## Calculated band gap, effective electron mass and density for crystals that contain oxygen

Here are 10 crystals that contain oxygen, each with its band gap, effective electron mass and density as calculated by PBEsol. The calculations were run in VASP.

| crystal | structure | band gap (eV) | electron mass (mₑ) | density (g/cm³) |
|---|---|---|---|---|
| KLaSiCO6 | Pmn2_1 | 3.74 | 0.60 | 3.54 |
| Ca3V2O8 | C2/m | 3.39 | 1.91 | 3.48 |
| Ba3ZrHfO7 | I4mm | 3.21 | 0.52 | 6.97 |
| NaLiCrO4 | Cmcm | 2.60 | 5.44 | 2.78 |
| HfSnPb2O6 | Fm-3m | 2.54 | 0.28 | 9.81 |
| Ga2In2SiO8 | C2/m | 1.75 | 0.26 | 5.55 |
| LiMg2Ag3C4O12 | P1 | 1.71 | 0.72 | 4.37 |
| Ba3Sr2CdO6 | Pmmm | 0.85 | 0.40 | 6.02 |
| Na2ZnPbO4 | C222_1 | 0.82 | 0.28 | 5.07 |
| LiCo2CuO4 | C2/m | 0.57 | 0.66 | 5.40 |

On the whole, the effective electron mass and the density move in opposite directions: where the effective electron mass is larger, the density is usually lower. Compare Ba3ZrHfO7 and Na2ZnPbO4: the effective electron mass is larger for Ba3ZrHfO7 (0.52 mₑ, against 0.28 mₑ), while the density is higher (6.97 g/cm³, against 5.07 g/cm³). Of all the crystals in the table, HfSnPb2O6 has the highest density, at 9.81 g/cm³, and NaLiCrO4 has the lowest, at 2.78 g/cm³.